Computed density, minimum direct gap and mean nearest-neighbour distance of crystals that contain tin

The table lists the density, minimum direct gap and mean nearest-neighbour distance of 13 crystals that contain tin, which we calculate with revPBE in SIESTA. Whether each crystal can be made lies outside what these calculations show, and some exist only on paper.

```
crystal,density (g/cm³),minimum direct gap (eV),mean nearest-neighbour distance (Å)
CaSnF6 (R-3),3.210,5.0,2.069
Sr2HfSnO6 (Fm-3m),6.550,3.4,2.248
Hf3SnO8 (I-42m),9.220,3.3,2.067
SnSiO4 (I-4),3.229,3.3,1.713
Si2SnO6 (C222),3.004,3.1,1.675
GeSnO4 (I-4),3.583,2.8,1.835
CdSi2SnO7 (C2),4.766,2.4,1.748
Ba2TiSnO6 (Amm2),6.102,2.0,2.153
SnO2 (C222_1),3.611,1.9,1.990
CaTi2SnO6 (P4/mmm),4.758,1.8,2.122
TiSnPb2O6 (P4/mmm),8.233,1.7,2.170
GeSnO4 (F-43m),2.674,1.0,1.796
Ge2Sn2Te3Se (Cm),5.591,0.6,2.900
```

Sorting by mean nearest-neighbour distance, we find that the density mostly rises along with it. A case that does not fit is the comparison of CaSnF6 (mean nearest-neighbour distance 2.069 Å, density 3.210 g/cm³) with CdSi2SnO7 (mean nearest-neighbour distance 1.748 Å, density 4.766 g/cm³), where the larger mean nearest-neighbour distance is accompanied by a lower density. Close values of the mean nearest-neighbour distance (2.069 Å for CaSnF6, 2.067 Å for Hf3SnO8) do not bring close values of the density, which are 3.210 g/cm³ and 9.220 g/cm³. The density spans from 2.674 g/cm³ for GeSnO4 (F-43m) to 9.220 g/cm³ for Hf3SnO8.